Listed here are 17 crystals of the CdI2 type and their density of states near the Fermi level and Fermi velocity, each value calculated by FLEUR MaX-R8.1 with PBE. All structures had been relaxed with PBEsol before these calculations.

```
crystal  DOS within 0.2 eV of the Fermi level (states/eV per atom)  mean Fermi velocity (×10⁵ m/s)
Co2Ru                                                          1.4                             3.4
CoRu2                                                          1.4                             3.9
Co2Ir                                                          1.3                             3.2
CoIr2                                                          1.1                             4.7
TiW2                                                           1.0                             3.8
CuPt2                                                          1.0                             4.6
CoCu2                                                          0.7                             4.0
Nb2B                                                           0.7                             3.9
Nb2Ge                                                          0.6                             5.0
Nb2Si                                                          0.5                             5.7
W2Mo                                                           0.5                             8.0
Nb2C                                                           0.5                             3.0
CuSn2                                                          0.4                            10.9
TaW2                                                           0.4                             7.8
Cu2Pt                                                          0.3                             8.4
ZnAl2                                                          0.3                            12.8
Al2Cd                                                          0.3                            12.2
```

A higher density of states near the Fermi level generally goes with a lower Fermi velocity here, though not in every case. CoIr2 and Nb2C go against this: CoIr2 has the higher density of states near the Fermi level (1.1 states/eV per atom against 0.5 states/eV per atom) but the higher Fermi velocity (4.7 ×10⁵ m/s against 3.0 ×10⁵ m/s). The Fermi velocity of ZnAl2, 12.8 ×10⁵ m/s, is the highest in the table. That of Nb2C, 3.0 ×10⁵ m/s, is the lowest.